Crystals of space group P3m1 that contain sulfur and their formation energy, lattice parameter a and density of states near the Fermi level

We calculated the formation energy, lattice parameter a and density of states near the Fermi level of 6 crystals of space group P3m1 that contain sulfur at the r2SCAN+D3(BJ)-ATM level with the unnamed plane-wave code. The values are listed in the table below.

| crystal | formation energy (eV/atom) | a (Å) | DOS within 0.2 eV of the Fermi level (states/eV per atom) |
|---|---|---|---|
| TaReTeS3 | −0.714 | 3.3161 | 0.704 |
| NbWSeS3 | −1.037 | 3.2877 | 0.447 |
| TaMoTeS3 | −0.955 | 3.3405 | 0.418 |
| TaWTeS3 | −0.882 | 3.3392 | 0.408 |
| HfTaSeS3 | −1.465 | 3.5338 | 0.364 |
| VWSeS3 | −0.957 | 3.2094 | 0.167 |

Within this set, the formation energy shows no systematic dependence on the lattice parameter a. Across the table, the lattice parameter a is largest for HfTaSeS3 (3.5338 Å) and smallest for VWSeS3 (3.2094 Å).